The following table contains the calculated maximum gap near the Fermi level and defect formation energy for 6 point defects in crystals that contain sodium. All values were obtained with PBEsol in VASP.

```
crystal,crystal structure,defect,max. gap near the Fermi level (eV),defect formation energy (eV)
NaV3O8,P2_1/m,"O interstitial, cell of 49 atoms",1.32,0.701
NaBiS2,R-3m,"Na-on-Bi antisite, cell of 28 atoms",1.77,0.894
Na2TaNbO6,R-3,"Na-on-Ta antisite, cell of 40 atoms",2.06,14.110
NaHO,Pbcm,"H vacancy, cell of 23 atoms",2.93,2.943
Na2ZnBr4,Pnma,"Na vacancy (site 2 of 2), cell of 27 atoms",3.75,4.371
K2NaAlF6,Fm-3m,"Al vacancy, cell of 39 atoms",5.57,17.020
```

- In most cases, a larger maximum gap near the Fermi level was accompanied by a higher defect formation energy.
- For the H vacancy in NaHO and the Na-on-Ta antisite in Na2TaNbO6, the relation was reversed: the H vacancy in NaHO had the larger maximum gap near the Fermi level (2.93 eV, compared with 2.06 eV), yet its defect formation energy (2.943 eV) was lower than that of the Na-on-Ta antisite in Na2TaNbO6 (14.110 eV).
- With 17.020 eV, the Al vacancy in K2NaAlF6 showed the highest defect formation energy of all entries. At the other end, the defect formation energy of the O interstitial in NaV3O8 was 0.701 eV.

The defects carried no charge, and the pure elements served as the reference for exchanged atoms in their energies.